For each of the 13 sheets that contain germanium below, the band gap, electron affinity, ionisation energy and energy above the bulk were calculated with rev-vdW-DF2, using VASP.

| crystal | form | band gap (eV) | electron affinity (eV) | ionisation energy (eV) | energy above the bulk (J/m²) |
|---|---|---|---|---|---|
| TiGeO3 | single layer | 1.8 | 4.1 | 5.91 | 0.2 |
| GeSiO3 | single layer | 4.2 | 1.8 | 6.08 | 0.2 |
| Ge2BrN | single layer | 1.1 | 4.5 | 5.55 | 0.3 |
| GeSnPCl | single layer | 1.1 | 4.6 | 5.75 | 0.3 |
| GeSnPI | single layer | 1.1 | 4.3 | 5.41 | 0.3 |
| Sc2Ge2Se5 | 2 layers | 0.9 | 5.1 | 5.95 | 0.3 |
| GeSn2Se6 | single layer | 0.3 | 5.7 | 5.98 | 0.3 |
| Ge2Sb2S5 | single layer | 0.7 | 5.1 | 5.75 | 0.3 |
| CrGeTe3 | single layer | 0.3 | 4.8 | 5.09 | 0.3 |
| GeC | 4 layers | 0.6 | 4.5 | 5.13 | 0.3 |
| Ge2IN | 2 layers | 0.8 | 4.4 | 5.24 | 0.3 |
| GePbPBr | single layer | 0.8 | 4.6 | 5.39 | 0.3 |
| GeO | 5 layers | 1.2 | 3.9 | 5.05 | 0.5 |

In terms of electron affinity, GeSn2Se6 comes top with 5.7 eV and GeSiO3 bottom with 1.8 eV. The electron affinity and the band gap tend to move in opposite directions across the table. Compare Sc2Ge2Se5 and GeC: the band gap is larger for Sc2Ge2Se5 (0.9 eV as opposed to 0.6 eV), yet the electron affinity of Sc2Ge2Se5 is larger, at 5.1 eV against 4.5 eV. Among the 3 crystals that contain oxygen, the electron affinity averages 3.3 eV. Among the remaining crystals it averages 4.8 eV.